Calculations with r2SCAN+D3(BJ) in VASP give the band gap, electron affinity and ionisation energy of 8 films with (11-20) faces. The table collects the results. The structures used here come from an earlier relaxation with PBE.

| crystal | crystal structure | film | band gap (eV) | electron affinity (eV) | ionisation energy (eV) |
|---|---|---|---|---|---|
| MgCd4Se5(11-20) | R3m | 8.7 Å | 2.0 | 4.170 | 6.12 |
| Al2CS(11-20) | R3m | 10.4 Å | 1.2 | 3.671 | 4.90 |
| Al2Ga3P5(11-20) | R3m | 3.9 Å | 2.3 | 3.682 | 6.02 |
| In2AsP(11-20) | R3m | 8.6 Å | 1.3 | 4.015 | 5.32 |
| Li3As(11-20) | P6/mmm | 9.0 Å | 1.4 | 2.734 | 4.18 |
| AlGa4Sb5(11-20) | R3m | 4.4 Å | 1.2 | 3.866 | 5.11 |
| Mg2SeS(11-20) | P3m1 | 8.3 Å | 3.7 | 3.006 | 6.68 |
| CdS(11-20) | NiAs type | 11.5 Å | 1.8 | 4.607 | 6.44 |

Crystals with a larger band gap tend to have a higher ionisation energy as well. The rule is not strict. Not every pair follows this. Al2Ga3P5(11-20) has a band gap of 2.3 eV, and CdS(11-20) one of 1.8 eV. The ionisation energy of Al2Ga3P5(11-20) is lower, however, at 6.02 eV compared with 6.44 eV.